Crystals of space group Cm: band gap and effective hole mass

The band gap and effective hole mass of 10 crystals of space group Cm were calculated with PBE in VASP and are listed below. The mean atomic mass follows directly from the formula and was not calculated.

| crystal | mean atomic mass (u) | band gap (eV) | hole mass (mₑ) |
|---|---|---|---|
| Si3Ge2 | 46 | 0.503 | 0.2 |
| Cs4Sb3As3 | 112 | 0.378 | 0.5 |
| Si3Ge7 | 59 | 0.379 | 0.1 |
| Cd2TeS | 96 | 0.426 | 0.2 |
| Al2Ga2SiO8 | 27 | 3.162 | 3.7 |
| Sc3AlInN5 | 35 | 0.935 | 0.6 |
| Ga2In3BN6 | 48 | 0.393 | 0.2 |
| Ca2Mg4Bi3Sb | 93 | 0.691 | 0.1 |
| Si7SnC8 | 26 | 1.612 | 0.7 |
| ScAl2GaSb4 | 82 | 0.701 | 0.4 |

Crystals with a larger band gap mostly have a lower mean atomic mass. Counterexample: Ca2Mg4Bi3Sb and Ga2In3BN6. Band gap: 0.691 eV and 0.393 eV. Mean atomic mass: 93 u and 48 u. So Ca2Mg4Bi3Sb has the larger band gap and yet the higher mean atomic mass. The band gap of Cs4Sb3As3, 0.378 eV, is close to that of Si3Ge7, 0.379 eV. Their mean atomic masses, 112 u and 59 u, are not. PBE band gaps: usually smaller than measured.